Computed minimum direct gap and ionisation energy of films that contain phosphorus

Below are HSE06 values of minimum direct gap and ionisation energy for 11 films that contain phosphorus, obtained with the unnamed code. The calculations use structures previously relaxed with PBEsol.

```json
[
  {"crystal": "MgZnCdP2(11-20)", "crystal structure": "–", "film": "8 Å, Cd at the surface", "minimum direct gap (eV)": 1.0, "ionisation energy (eV)": 4.623},
  {"crystal": "MgZn2P2(11-20)", "crystal structure": "–", "film": "8 Å, Zn at the surface", "minimum direct gap (eV)": 1.7, "ionisation energy (eV)": 4.979},
  {"crystal": "Rh4As3PTe4(001)", "crystal structure": "–", "film": "12 Å, P at the surface", "minimum direct gap (eV)": 0.6, "ionisation energy (eV)": 5.112},
  {"crystal": "In5As3P2(110)", "crystal structure": "–", "film": "11 Å, P at the surface", "minimum direct gap (eV)": 1.3, "ionisation energy (eV)": 5.393},
  {"crystal": "In2AsP(11-20)", "crystal structure": "R3m", "film": "10.6 Å", "minimum direct gap (eV)": 1.6, "ionisation energy (eV)": 5.410},
  {"crystal": "Al2SbP(11-20)", "crystal structure": "R3m", "film": "6.2 Å", "minimum direct gap (eV)": 0.5, "ionisation energy (eV)": 5.493},
  {"crystal": "In6PN5(10-10)", "crystal structure": "P31m", "film": "5.5 Å", "minimum direct gap (eV)": 1.5, "ionisation energy (eV)": 5.502},
  {"crystal": "AlGa4As3P2(100)", "crystal structure": "I-4m2", "film": "7.9 Å", "minimum direct gap (eV)": 2.2, "ionisation energy (eV)": 5.621},
  {"crystal": "Ga5AsP4(11-20)", "crystal structure": "R3m", "film": "7.8 Å", "minimum direct gap (eV)": 2.3, "ionisation energy (eV)": 5.714},
  {"crystal": "B2PN(11-20)", "crystal structure": "P3m1", "film": "5.8 Å", "minimum direct gap (eV)": 1.8, "ionisation energy (eV)": 5.778},
  {"crystal": "AlP(110)", "crystal structure": "zinc blende", "film": "9.7 Å", "minimum direct gap (eV)": 2.0, "ionisation energy (eV)": 6.254}
]
```

Crystals with a larger minimum direct gap mostly have a higher ionisation energy as well. An exception is MgZn2P2(11-20): its minimum direct gap is larger than that of Al2SbP(11-20) (1.7 eV against 0.5 eV), yet its ionisation energy is lower (4.979 eV against 5.493 eV).